## Crystals of space group Ima2, with Young's modulus, density of states near the Fermi level and bulk modulus

Here are 6 crystals of space group Ima2. The Young's modulus, density of states near the Fermi level and bulk modulus in each row come from PBEsol calculations run in VASP.

| crystal | Young's modulus (GPa) | DOS within 0.2 eV of the Fermi level (states/eV per atom) | bulk modulus (GPa) |
|---|---|---|---|
| HfTaSi | 303.6 | 0.54 | 186.40 |
| HfNbSi | 290.6 | 0.58 | 175.43 |
| HfWSi | 289.8 | 0.50 | 211.62 |
| ZrTaSi | 287.1 | 0.55 | 176.44 |
| HfMoSi | 277.3 | 0.56 | 196.17 |
| ZrWSi | 269.6 | 0.54 | 199.68 |

The density of states near the Fermi level ranges from 0.50 states/eV per atom for HfWSi up to 0.58 states/eV per atom for HfNbSi. Crystals with a higher density of states near the Fermi level mostly have a lower bulk modulus. HfTaSi and HfMoSi are one counterexample. The density of states near the Fermi level of HfMoSi (0.56 states/eV per atom) is higher than that of HfTaSi (0.54 states/eV per atom), but the bulk modulus of HfMoSi (196.17 GPa) is higher than that of HfTaSi (186.40 GPa).